### Density and effective electron mass of crystals that contain barium

For 9 crystals that contain barium, the density and effective electron mass given here were computed at the PBE level using GPAW 26.7.0.

\begin{tabular}{lrrr}
\hline
crystal & structure & density (g/cm³) & electron mass (mₑ) \\
\hline
Ba3SrTaNbO9 & P3m1 & 6.319 & 0.96 \\
BaSrZr2O6 & P4/mmm & 5.664 & 0.51 \\
BaSc2HfO6 & P4/mmm & 6.353 & 0.61 \\
Ba3PbTe4 & Pm-3m & 5.537 & 0.18 \\
K2BaS2 & P-3m1 & 2.780 & 0.33 \\
Ba2SrHfTi2O9 & Cmmm & 6.412 & 0.68 \\
BaSrTi2O6 & Fm-3m & 5.455 & 0.60 \\
BaAg2SnS4 & I222 & 4.751 & 0.33 \\
Ba2TaBiO6 & Fm-3m & 7.720 & 0.69 \\
\hline
\end{tabular}

The densities range from 2.780 g/cm³ for K2BaS2 to 7.720 g/cm³ for Ba2TaBiO6. In general, the effective electron mass rises with the density, though not in every case. The trend does not hold for Ba2SrHfTi2O9 and Ba3SrTaNbO9. Although the density of Ba2SrHfTi2O9 is higher (6.412 g/cm³ compared with 6.319 g/cm³), its effective electron mass of 0.68 mₑ is smaller than the 0.96 mₑ of Ba3SrTaNbO9. Of the crystals in the table, 6 contain oxygen. Their mean density is 6.321 g/cm³, while that of the rest is 4.356 g/cm³. For Ba3SrTaNbO9 the density is 6.319 g/cm³ and the effective electron mass 0.96 mₑ. For BaSc2HfO6 the values are 6.353 g/cm³ and 0.61 mₑ, so only the effective electron mass differs appreciably.